## Calculated band gap, volume per atom and density of crystals that contain yttrium

Calculations with PBE in VASP gave the band gap, volume per atom and density of 8 crystals that contain yttrium, which the table reports.

| crystal | structure | band gap (eV) | volume per atom (Å³) | density (g/cm³) |
|---|---|---|---|---|
| Y2BiO2 | I4/mmm | 0.0 | 20.52 | 6.8 |
| YIr2ReSi2 | Cmmm | 0.0 | 16.59 | 11.9 |
| Y2ZrHf2Ti3 | Fmm2 | 0.0 | 22.83 | 7.0 |
| LaYTi2O6 | P4/mmm | 0.0 | 12.05 | 5.8 |
| Y2ScAsN4 | Pmm2 | 0.3 | 15.61 | 4.7 |
| YScIn2N4 | Fmmm | 1.2 | 13.14 | 6.6 |
| YAl7N8 | P3m1 | 2.6 | 11.46 | 3.5 |
| LaY5Nb2O14 | C2/m | 2.9 | 13.56 | 5.5 |

Of all entries, Y2ZrHf2Ti3 has the largest volume per atom (22.83 Å³) and YAl7N8 the smallest volume per atom (11.46 Å³). As a tendency, the crystals with the larger volumes per atom also have the higher densities.

Compared with LaYTi2O6, Y2ScAsN4 has a larger volume per atom (15.61 Å³ against 12.05 Å³) but a density that is lower (4.7 g/cm³ against 5.8 g/cm³). This pair runs against the tendency. The density follows from two quantities: mean atomic mass in u and volume per atom in Å³. Their ratio, times 1.6605, is the density in g/cm³. Averaged over the 3 crystals that contain nitrogen, the volume per atom is 13.40 Å³. For the remaining crystals it is 17.11 Å³.